Results for crystals of space group R-3m that contain chromium: calculated shear modulus and lattice parameter a

Listed below are the shear modulus and lattice parameter a of 7 crystals of space group R-3m that contain chromium, as obtained from calculations at the PBE level with the unnamed code.

```
crystal     shear modulus (GPa)  a (Å)
Cr3AlCd2S8                33.17   7.31
CrAl3Cd2S8                34.14   7.31
Zn2CrAl3S8                45.31   7.12
Zn2Cr3AlS8                43.49   7.11
Ta6Cr7                    76.99   4.91
Cr7Mo6                    79.18   4.83
Cr7W6                    101.77   4.82
```

Averaged over the 4 crystals that contain sulfur, the lattice parameter a is 7.21 Å. The remaining crystals average 4.85 Å. The data suggest an inverse tendency: where the shear modulus is higher, the lattice parameter a is usually smaller. Zn2CrAl3S8 and Zn2Cr3AlS8 go against this tendency. Zn2CrAl3S8 has the higher shear modulus of the two (45.31 GPa against 43.49 GPa). Yet its lattice parameter a is larger: 7.12 Å against 7.11 Å.

Whether all of these crystals can actually be made is not shown by calculations of this kind, and some of them exist only on paper.